For 10 crystals of space group R3c, the transverse speed of sound and static permittivity were calculated with r2SCAN, using the unnamed code, and the results are collected in the following table.

| crystal | transverse speed of sound (km/s) | static relative permittivity |
|---|---|---|
| ScAlO3 | 5.2 | 15 |
| AlGaO3 | 5.0 | 12 |
| ScGaO3 | 4.0 | 17 |
| LiNbO3 | 3.8 | 34 |
| ScInO3 | 3.7 | 16 |
| LiTaO3 | 3.5 | 38 |
| ZnSnO3 | 3.5 | 16 |
| NaNbO3 | 3.4 | 39 |
| NaTaO3 | 3.4 | 91 |
| CdTiO3 | 3.3 | 37 |

The transverse speed of sound and the static permittivity are seen to move in opposite directions in most cases, so that crystals with a higher transverse speed of sound tend to show a lower static permittivity. An exception to this is found in LiNbO3 and ZnSnO3. The transverse speed of sound of LiNbO3 is higher (3.8 km/s against 3.5 km/s), yet its static permittivity is higher, at 34 compared with 16. Of the crystals listed, ScAlO3 has the highest transverse speed of sound (5.2 km/s), while CdTiO3 has the lowest transverse speed of sound (3.3 km/s). For ScAlO3 5.2 km/s, ScGaO3 4.0 km/s, ScInO3 3.7 km/s, the transverse speed of sound is seen to fall with each step down the group of the element that is varied.